Calculations with PBEsol in VASP 6.6.1 give the formation energy, minimum optical phonon frequency, maximum zone-centre phonon frequency without LO shift and density of states near the Fermi level of the 11 crystals of space group P4/mmm shown in the table.

```
crystal   formation energy (eV/atom)  min. optical phonon at Γ (cm⁻¹)  max. phonon at Γ, no LO shift (cm⁻¹)  DOS within 0.2 eV of the Fermi level (states/eV per atom)
MnCo3                           0.09                           210.42                                 267.2                                                       1.22
Nb5Co4W                        −0.03                            34.59                                 256.9                                                       1.11
TiTa2Mo3                       −0.13                            63.64                                 273.0                                                       1.08
Ti2RuMo                        −0.42                           147.35                                 331.6                                                       0.73
TiAl6W                         −0.28                           132.47                                 374.4                                                       0.35
TiTaC2                         −0.86                           239.53                                 639.7                                                       0.29
TaNbSi4                        −0.53                           156.92                                 340.0                                                       0.28
Y2PCl3                         −1.80                            34.53                                 259.6                                                       0.24
NiIrSi4                        −0.53                           129.97                                 424.7                                                       0.18
LiZnH2                         −0.04                           152.04                                1329.2                                                       0.16
CaYSbS                         −1.58                            38.33                                 269.0                                                       0.05
```

As a rule, though not without exception, a crystal with a higher density of states near the Fermi level also has a higher formation energy. An exception: TiTaC2 has a higher density of states near the Fermi level than LiZnH2 (0.29 states/eV per atom and 0.16 states/eV per atom), but the formation energy of TiTaC2, −0.86 eV/atom, is lower than that of LiZnH2, −0.04 eV/atom. The formation energy ranges from −1.80 eV/atom for Y2PCl3 to 0.09 eV/atom for MnCo3.